Computed band gap and mean nearest-neighbour distance for films that contain arsenic

For 6 films that contain arsenic, the table gives the band gap and mean nearest-neighbour distance, all calculated in CP2K at the optB88-vdW level.

```
crystal	crystal structure	film	band gap (eV)	mean nearest-neighbour distance (Å)
AuSnAs(100)	C2	6.7 Å	0.000	2.589
ZnSnAs2(110)	I-42d	6.2 Å	0.274	2.546
Al4SbAs2P(010)	Cm	10.2 Å	0.962	2.444
Nb2AsP(010)	Imm2	6.8 Å	0.000	2.536
SrPd2As2(100)	I4/mmm	4.4 Å	0.000	2.612
AlGaAsN(11-20)	P3m1	7.1 Å	0.481	2.012
```

The mean nearest-neighbour distance and the band gap mostly move in opposite directions, so a larger mean nearest-neighbour distance usually means a smaller band gap. Not every pair fits. The mean nearest-neighbour distance of ZnSnAs2(110) is larger than that of Nb2AsP(010) (2.546 Å against 2.536 Å), and still the band gap of ZnSnAs2(110) is larger (0.274 eV against 0.000 eV).